Results for crystals of two elements: bulk modulus, elastic constant C11 and elastic constant C33

With r2SCAN+D3(BJ) in VASP, the bulk modulus, elastic constant C11 and elastic constant C33 were calculated for 9 crystals of two elements, and the table collects the results. The column of mean atomic mass is derived from the formula rather than calculated.

```
crystal            bulk modulus (GPa)  C11 (GPa)  mean atomic mass (u)  C33 (GPa)
YI (P-3m1)                      24.47         47                107.90         38
AuBr (P4_2/ncm)                 18.78         28                138.44         22
PbO2 (rutile)                  144.57        151                 79.73        284
NbSe2 (P6_3/mmc)                46.89        152                 83.62         50
MgCl2 (CdI2 type)               25.25         80                 31.74         28
ZrTe2 (CdI2 type)               26.94         76                115.47         36
TiS2 (CdI2 type)                44.35        158                 37.33         48
LiI (wurtzite)                  17.27         25                 66.92         28
TaSe2 (CdI2 type)               43.06        146                112.96         48
```

As a tendency, crystals whose elastic constant C11 is higher also have a higher bulk modulus. An exception is TiS2: its elastic constant C11 is higher than that of PbO2 (158 GPa against 151 GPa), yet its bulk modulus is lower (44.35 GPa against 144.57 GPa).

At the extremes of bulk modulus stand PbO2 with 144.57 GPa and LiI with 17.27 GPa. Although the elastic constant C11 of PbO2 (151 GPa) is close to that of NbSe2 (152 GPa), their bulk modulus differs clearly: 144.57 GPa against 46.89 GPa.